**Density, lattice parameter c, formation energy and mean nearest-neighbour distance for a set of crystals of space group R-3m that contain nitrogen**

This table summarizes calculated values of density, lattice parameter c, formation energy and mean nearest-neighbour distance for 6 crystals of space group R-3m that contain nitrogen. Each value comes from revPBE, as implemented in GPAW 26.7.0.

| crystal | density (g/cm³) | c (Å) | formation energy (eV/atom) | mean nearest-neighbour distance (Å) |
|---|---|---|---|---|
| ScInN2 | 6.30 | 15.81 | -0.619 | 2.29 |
| GaInN2 | 7.66 | 15.69 | 0.343 | 2.23 |
| YAlN2 | 5.09 | 15.51 | -1.074 | 2.23 |
| InAlN2 | 6.49 | 15.48 | -0.142 | 2.17 |
| ScAlN2 | 4.09 | 14.88 | -1.317 | 2.14 |
| Si3Ge3N8 | 5.18 | 14.03 | -0.158 | 1.86 |

Crystals with a larger lattice parameter c tend to have a larger mean nearest-neighbour distance as well.